Computed values of density of states near the Fermi level and degree of spin polarisation near the Fermi level for crystals of two elements

For each of 7 crystals of two elements, we calculated the density of states near the Fermi level and degree of spin polarisation near the Fermi level with r2SCAN, using VASP, and the results are collected in the table below. Before these calculations, the structures had been relaxed with another method, PBEsol.

```
crystal  structure  DOS within 0.2 eV of the Fermi level (states/eV per atom)  degree of spin polarisation (%)
CoRu2    CdI2 type                                                       1.19                            21.42
CoMo       WC type                                                       0.99                            14.04
Cr2Te3         R-3                                                       0.21                            55.18
AlCo         P-3m1                                                       0.57                            49.07
NiCu        P4/nmm                                                       0.80                            62.77
CoRu2     fluorite                                                       1.18                             9.46
GdN      NiAs type                                                       0.03                            99.93
```

At one end of the range is GdN, whose degree of spin polarisation near the Fermi level is highest in the table at 99.93 %, and at the other end is CoRu2 (fluorite), whose degree of spin polarisation near the Fermi level is lowest, at 9.46 %. If you sort the table by degree of spin polarisation near the Fermi level, you will find that a higher degree of spin polarisation near the Fermi level generally means a lower density of states near the Fermi level.

Not every pair follows this pattern. Compare CoRu2 (CdI2 type) and CoMo: CoRu2 (CdI2 type) has the higher degree of spin polarisation near the Fermi level, 21.42 % to 14.04 %, and still its density of states near the Fermi level, 1.19 states/eV per atom, is higher than the 0.99 states/eV per atom of CoMo. Averaged over the 4 crystals that contain cobalt, the degree of spin polarisation near the Fermi level is 23.50 %. For the remaining crystals the average is 72.63 %.